This covers 8 point defects in crystals that contain oxygen. For each one the table gives distance to the site's neighbours, change in volume per atom and gap between filled and empty levels, calculated with HSE06 in the unnamed code.

| crystal | crystal structure | defect | mean distance to neighbours (Å) | change in volume (%) | gap between filled and empty levels (eV) |
|---|---|---|---|---|---|
| CrIn2TeO8 | Cmmm | N-doped, cell of 24 atoms | 1.651 | 0.808 | 2.228 |
| Si2N2O | Cmc2_1 | 12.5% Ru | 1.899 | 3.402 | 2.753 |
| TiO2 | I4_1/amd | 10% Pd | 1.968 | 0.368 | 3.318 |
| Ta2O5 | Pmmn | 6.25% Sb | 1.975 | -0.244 | 3.869 |
| ZnAl2O4 | spinel | 25% Se | 2.144 | 3.737 | 3.320 |
| Ge2N2O | Cmc2_1 | 6.25% P | 2.240 | 1.552 | 4.066 |
| SrO2 | Cmcm | 25% Ba | 2.649 | 5.463 | 4.345 |
| CaWO4 | I4_1/a | 25% Ba | 2.660 | 7.375 | 5.949 |

The largest gap between filled and empty levels in the table belongs to CaWO4 with 25% Ba (5.949 eV). The smallest belongs to N-doped CrIn2TeO8 (2.228 eV). Crystals with a larger gap between filled and empty levels mostly have a larger distance to the site's neighbours as well. It's a tendency, not a rule. Compare Ta2O5 with 6.25% Sb with ZnAl2O4 with 25% Se. Ta2O5 with 6.25% Sb has a larger gap between filled and empty levels (3.869 eV against 3.320 eV). Its distance to the site's neighbours, though, is smaller: 1.975 Å against 2.144 Å.